# Table of Poisson's ratio, bulk modulus and transverse speed of sound for crystals that contain aluminium

Calculated with PET-OMAD-S in UPET 0.3.1, the Poisson's ratio, bulk modulus and transverse speed of sound of 19 crystals that contain aluminium are collected in the table below.

```
crystal,Poisson's ratio,bulk modulus (GPa),transverse speed of sound (km/s)
LiAlPI (R3m),0.314,20.29,1.65
AlCu2Ag2 (I4mm),0.386,121.06,1.86
Li2Al2TeSe3 (C2),0.308,35.30,2.05
MgSc2AlAg4 (P4/mmm),0.343,86.63,2.13
Al3Pt5 (Cmmm),0.340,209.27,2.22
Al3Ag (P-6m2),0.377,92.33,2.27
AlPt (P2_13),0.328,183.31,2.36
Zr3Al (Pm-3n),0.318,92.92,2.52
Al3Ag (R-3m),0.321,88.33,2.72
Al4SbAsN2 (P-42m),0.360,101.00,2.73
AlGaIn2P4 (Cm),0.291,72.19,2.92
Al2AsP (Pmmm),0.303,93.64,3.29
Al3GaAs2P2 (Pm),0.274,74.12,3.36
Al2CoOs (P4/mmm),0.261,209.01,3.43
AlGa3P4 (R3m),0.265,79.51,3.46
AlGa2In3N6 (Cm),0.292,155.20,3.47
Nb5Al2C3 (R-3m),0.236,172.32,4.06
ScAlO3 (R3c),0.272,184.99,4.94
TiAl3C3 (P6_3/mmc),0.212,174.45,5.88
```

Crystals with a higher transverse speed of sound mostly have a lower Poisson's ratio. Not every pair follows this. For Al4SbAsN2, the transverse speed of sound is higher than for Li2Al2TeSe3 (2.73 km/s against 2.05 km/s), but the Poisson's ratio is higher (0.360 against 0.308). Poisson's ratio ranges from 0.212 for TiAl3C3 to 0.386 for AlCu2Ag2. The 4 crystals that contain silver have a mean Poisson's ratio of 0.357, the others one of 0.292.